### Data on electron affinity, ionisation energy and band gap for films that contain carbon

Covered here: 16 films that contain carbon, each with its electron affinity, ionisation energy and band gap as calculated by HSE06 in VASP. All crystal structures had been relaxed with PBEsol before these calculations.

```
crystal	crystal structure	film	electron affinity (eV)	ionisation energy (eV)	band gap (eV)
K3Ca3Se2C3O7F3(11-20)	–	8 Å, Se at the surface	2.0	5.699	3.73
Sc3C2F(11-20)	P-3m1	6.6 Å	2.1	3.558	1.44
SnC(10-10)	wurtzite	9.2 Å, H-capped	2.1	5.018	2.89
ZrSiC2(11-20)	R3m	6.6 Å	2.5	3.956	1.43
SiC(110)	zinc blende	10.8 Å, H-capped	3.0	5.730	2.75
CO2(001)	P4_12_12	7.0 Å	3.0	10.548	7.51
CdCN2(110)	I-42d	10.3 Å	3.2	6.695	3.49
TiSiC2(11-20)	P6_3mc	8.1 Å	3.3	4.689	1.40
ZnSiCS(11-20)	R3m	9.9 Å	3.6	5.481	1.90
TiSi3C4(11-20)	P3m1	7.8 Å	3.7	5.308	1.58
Al2TeC(11-20)	R3m	9.1 Å	3.7	4.843	1.11
Ti2CO2(100)	I-4m2	9.8 Å	3.8	4.682	0.88
In2CS(11-20)	P3m1	7.6 Å	4.1	5.273	1.18
SiSnC2(11-20)	R3m	10.0 Å	4.4	5.493	1.12
SiGe5C6(10-10)	P31m	4.8 Å	4.7	5.269	0.59
Si3GeC2(010)	Cc	15.2 Å	4.9	5.209	0.34
```

CO2(001) has the largest band gap in the table, at 7.51 eV, and Si3GeC2(010) the smallest, at 0.34 eV. Across the table, band gap mostly falls as electron affinity increases, so a larger electron affinity tends to mean a smaller band gap. Consider CdCN2(110) and Sc3C2F(11-20). Although the electron affinity of CdCN2(110) is larger (3.2 eV against 2.1 eV), its band gap is larger: 3.49 eV against 1.44 eV. Also against the trend: CO2(001) has a larger electron affinity than SnC(10-10) (3.0 eV vs. 2.1 eV) but a larger band gap (7.51 eV vs. 2.89 eV). Averaged over the 3 crystals that contain oxygen, the band gap is 4.04 eV. For the rest, it is 1.63 eV.